### Table: densities of states near the Fermi level of crystals of three elements

The table below lists the densities of states near the Fermi level of 10 crystals of three elements, calculated with r2SCAN+D3(BJ) in the unnamed code. The crystal structures had been relaxed with PBEsol before these calculations were carried out. Note the mean atomic mass column: it comes straight from the formula rather than from the calculations.

```
crystal	mean atomic mass (u)	DOS within 0.2 eV of the Fermi level (states/eV per atom)
LiTi2O4 (Imm2)	23.8	0.20
VPF (Cmmm)	33.6	0.59
ZrTi3N4 (C2/m)	36.4	0.39
Al3SbN2 (P3m1)	38.5	0.14
VAsF (Cmmm)	48.3	0.48
SrCu2N2 (P2/m)	48.5	0.63
Ru2SiGe (Heusler)	75.7	0.14
Zr3Ag3Au2 (Pmm2)	123.9	0.55
Zr3Ag3Hg2 (Pmm2)	124.8	0.55
AgAu2Pt3 (Amm2)	181.2	0.42
```

The mean atomic mass and the density of states near the Fermi level do not appear to be related in any clear way for these crystals.